# Distance to the site's neighbours and change in volume per atom of point defects in crystals that contain phosphorus

Here we give the distance to the site's neighbours and change in volume per atom for 17 point defects in crystals that contain phosphorus. These are calculated values, obtained with r2SCAN in VASP 6.6.1.

| crystal | crystal structure | defect | mean distance to neighbours (Å) | change in volume (%) |
|---|---|---|---|---|
| LiPF6 | R-3 | Sb-doped, cell of 32 atoms | 1.89 | 5.89 |
| InB3P4 | P-4m2 | 25% Se | 2.15 | 5.15 |
| SrCuP | P6_3/mmc | Te-doped, cell of 24 atoms | 2.63 | 3.42 |
| AlIn5As4P2 | Pm | Te-doped, cell of 24 atoms | 2.86 | 3.25 |
| Mg2PN3 | Cmc2_1 | In-doped, cell of 48 atoms | 2.32 | 1.94 |
| P3N5 | Imm2 | 16.7% Si | 1.69 | 1.93 |
| Al4As3P | Pmm2 | Te-doped, cell of 32 atoms | 2.71 | 1.22 |
| SrPdP | P6_3/mmc | As-doped, cell of 24 atoms | 2.48 | 0.97 |
| Al2Ga3P4N | R3m | 25% S | 2.44 | 0.88 |
| Nb2PC | P6_3/mmc | As-doped, cell of 32 atoms | 2.63 | 0.69 |
| Ta4As3P | C2 | 25% Ge | 2.63 | 0.67 |
| TaNb3AsP3 | C2 | 8.33% Se | 2.63 | 0.65 |
| Ga5InP6 | P3m1 | Ge-doped, cell of 36 atoms | 2.42 | 0.49 |
| B2PN | R3m | Si-doped, cell of 28 atoms | 1.92 | 0.04 |
| TaNbP2 | C2 | 11.1% Ti | 2.52 | -0.15 |
| TaNb2P3 | C2 | 8.33% Mo | 2.51 | -0.51 |
| CdP2 | Pna2_1 | 12.5% Au | 2.48 | -1.70 |

Across the table, the distance to the site's neighbours does not follow the change in volume per atom in any obvious way. With almost equal change in volume per atom, 1.94 % for In-doped Mg2PN3 and 1.93 % for P3N5 with 16.7% Si, the two crystals still differ clearly in distance to the site's neighbours: 2.32 Å and 1.69 Å. Mean distance to the site's neighbours: 2.09 Å for the 4 crystals that contain nitrogen, 2.50 Å for all others.